We calculated the density and volume per atom for 10 crystals that contain silicon, using PBE in VASP, and collected the results in the table that follows. The mean atomic mass is just the formula worked out, not something the calculations produce. The volumes from PBE are usually a little larger than measured ones, and the densities correspondingly a little too low.

```json
[
  {"crystal": "AlSi2B4 (C2/m)", "density (g/cm³)": 2.97, "mean atomic mass (u)": 18.1, "volume per atom (Å³)": 10.1},
  {"crystal": "TiNi3Si4 (R3)", "density (g/cm³)": 5.55, "mean atomic mass (u)": 42.0, "volume per atom (Å³)": 12.6},
  {"crystal": "Ta2SiOF2 (Cmmm)", "density (g/cm³)": 8.21, "mean atomic mass (u)": 74.0, "volume per atom (Å³)": 15.0},
  {"crystal": "TbW2Si3 (C2/m)", "density (g/cm³)": 10.00, "mean atomic mass (u)": 101.8, "volume per atom (Å³)": 16.9},
  {"crystal": "ZnSiP2 (C2/c)", "density (g/cm³)": 3.74, "mean atomic mass (u)": 38.9, "volume per atom (Å³)": 17.3},
  {"crystal": "GaSi (zinc blende)", "density (g/cm³)": 3.58, "mean atomic mass (u)": 48.9, "volume per atom (Å³)": 22.7},
  {"crystal": "Si3Se2 (Pm-3m)", "density (g/cm³)": 3.19, "mean atomic mass (u)": 48.4, "volume per atom (Å³)": 25.2},
  {"crystal": "Nd3Si2I (P4/mmm)", "density (g/cm³)": 6.00, "mean atomic mass (u)": 102.6, "volume per atom (Å³)": 28.4},
  {"crystal": "Si3Bi2Te2 (P4mm)", "density (g/cm³)": 5.63, "mean atomic mass (u)": 108.2, "volume per atom (Å³)": 31.9},
  {"crystal": "SiTe5 (P4/mmm)", "density (g/cm³)": 5.41, "mean atomic mass (u)": 111.0, "volume per atom (Å³)": 34.1}
]
```

Of all the crystals here, the volume per atom is largest for SiTe5 (34.1 Å³) and smallest for AlSi2B4 (10.1 Å³). The volume per atom and the mean atomic mass go the same way on the whole, in that the larger the one, the higher the other, as a rule rather than without fail. Compare Si3Se2 with TbW2Si3. The volume per atom is larger for Si3Se2 (25.2 Å³ against 16.9 Å³), but the mean atomic mass of Si3Se2 is lower (48.4 u against 101.8 u).